Crystals that contain aluminium: elastic constant C44, elastic constant C13, longitudinal speed of sound and minimum optical phonon frequency

Calculated elastic constant C44, elastic constant C13, longitudinal speed of sound and minimum optical phonon frequency (method SevenNet-0, code SevenNet 0.13.0) are tabulated for 10 crystals that contain aluminium.

| crystal | C44 (GPa) | C13 (GPa) | longitudinal speed of sound (km/s) | min. optical phonon at Γ (cm⁻¹) |
|---|---|---|---|---|
| SrZrAl2O6 (P4/mmm) | 110 | 125 | 8.1 | −233 |
| K2Al2SO3 (R-3m) | 17 | 27 | 6.7 | −172 |
| LaYAl2O6 (P4/mmm) | 113 | 125 | 7.6 | −86 |
| Al7Sb2As2P3 (R3m) | 19 | 42 | 5.5 | 28 |
| AlAuS2 (P6_3/mmc) | 10 | 33 | 4.0 | 34 |
| Al5Ni3CuRh (P4mm) | 44 | 146 | 5.6 | 52 |
| BaAl2AuGe (I4mm) | 18 | 44 | 3.4 | 60 |
| Al2CuPSe2 (I-4m2) | 32 | 60 | 5.1 | 65 |
| ScAlInBiO6 (R3) | 35 | 62 | 5.6 | 77 |
| Al3AsP2 (P3m1) | 31 | 54 | 6.8 | 84 |

Al5Ni3CuRh marks the upper end of the elastic constant C13 range with 146 GPa, and K2Al2SO3 the lower end with 27 GPa. Crystals with a higher elastic constant C13 tend to have a higher elastic constant C44 as well. Al5Ni3CuRh and LaYAl2O6 do not follow this: Al5Ni3CuRh has the higher elastic constant C13 (146 GPa against 125 GPa), but its elastic constant C44 is lower (44 GPa against 113 GPa).

The table reports imaginary phonon frequencies as negative values. Any such value means that the structure is not stable in this form.